# Results for crystals that contain silicon: mean nearest-neighbour distance and density

The table below lists the mean nearest-neighbour distance and density of 12 crystals that contain silicon, which I calculated with rev-vdW-DF2 in CP2K. The column with the mean atomic mass needs no calculation, since the formula already fixes it.

| crystal | mean atomic mass (u) | mean nearest-neighbour distance (Å) | density (g/cm³) |
|---|---|---|---|
| Ta2SiGe (Pmmm) | 116 | 2.62 | 11.72 |
| Hf2TaVSi4 (Pmmm) | 88 | 2.59 | 9.12 |
| HfTiSi3Ge (C2) | 64 | 2.62 | 6.70 |
| SiGe3 (R-3m) | 61 | 2.45 | 4.43 |
| Si2Sn (Imm2) | 58 | 2.46 | 3.83 |
| HfNbVSi6 (P2) | 55 | 2.55 | 6.19 |
| Ni2SiGe (Heusler) | 55 | 2.53 | 7.27 |
| Si6GeSn3C2 (Cm) | 52 | 2.19 | 4.42 |
| Cr3Si (Pm-3n) | 46 | 2.31 | 6.74 |
| Si9Ge2C (P3m1) | 34 | 2.26 | 2.94 |
| TiSiC2 (P3m1) | 25 | 1.94 | 3.53 |
| SiO2 (Cc) | 20 | 1.62 | 2.29 |

Where the density is higher, the mean nearest-neighbour distance is mostly larger as well. I would point to Ni2SiGe and HfTiSi3Ge as a case that goes against this. Although Ni2SiGe has the higher density (7.27 g/cm³, compared with 6.70 g/cm³), its mean nearest-neighbour distance (2.53 Å) is smaller than that of HfTiSi3Ge (2.62 Å).

Splitting the table into the 3 crystals that contain carbon and the rest, I find mean values of density of 3.63 g/cm³ and 6.48 g/cm³. Of the crystals in the table, Ta2SiGe has the highest density (11.72 g/cm³) and SiO2 the lowest (2.29 g/cm³).